Calculations with PBE in VASP supplied the maximum gap near the Fermi level and outward shift of the neighbours shown here for 12 nitrogen vacancies.

| crystal | crystal structure | defect | max. gap near the Fermi level (eV) | mean outward shift of neighbours (Å) |
|---|---|---|---|---|
| Sc6GaIn2N9 | P-31m | N vacancy (site 3 of 3), cell of 35 atoms | 0.4 | 0.11 |
| Li2ZrN2 | P-3m1 | N vacancy, cell of 44 atoms | 0.9 | 0.10 |
| YSc6AlN8 | C2/m | N vacancy (next to 5 Sc and 1 Y), cell of 31 atoms | 0.5 | 0.08 |
| Sc5InN6 | P2/m | N vacancy (site 4 of 4), cell of 23 atoms | 0.3 | 0.07 |
| Sc2GaInN4 | Cmmm | N vacancy (next to 1 Ga, 1 In and 4 Sc), cell of 31 atoms | 0.6 | 0.06 |
| Sc2AlGaN4 | P4/mmm | N vacancy (next to 1 Al, 1 Ga and 4 Sc), cell of 31 atoms | 0.6 | 0.02 |
| YAl2GaN4 | P3m1 | N vacancy (next to 3 Al and 1 Ga), cell of 31 atoms | 1.9 | 0.01 |
| AlN | rock salt | N vacancy, cell of 31 atoms | 3.1 | 0.00 |
| Ga3AlN4 | P3m1 | N vacancy (site 3 of 4), cell of 31 atoms | 2.1 | -0.02 |
| Al2GaN3 | P3m1 | N vacancy (site 5 of 6), cell of 47 atoms | 2.3 | -0.03 |
| Si2Ge3SnN8 | Pm | N vacancy (site 8 of 8), cell of 27 atoms | 0.8 | -0.04 |
| ScAl2Ga3N6 | P31m | N vacancy (next to 1 Al and 3 Ga), cell of 35 atoms | 2.1 | -0.04 |

In general, a larger outward shift of the neighbours goes with a smaller maximum gap near the Fermi level in this table. Consider the N vacancy in AlN and the N vacancy in Si2Ge3SnN8. Although the outward shift of the neighbours of the N vacancy in AlN is larger (0.00 Å against -0.04 Å), its maximum gap near the Fermi level is larger: 3.1 eV against 0.8 eV. Crystals that contain indium, 3 in all, reach a mean outward shift of the neighbours of 0.08 Å. The remaining ones come to 0.01 Å.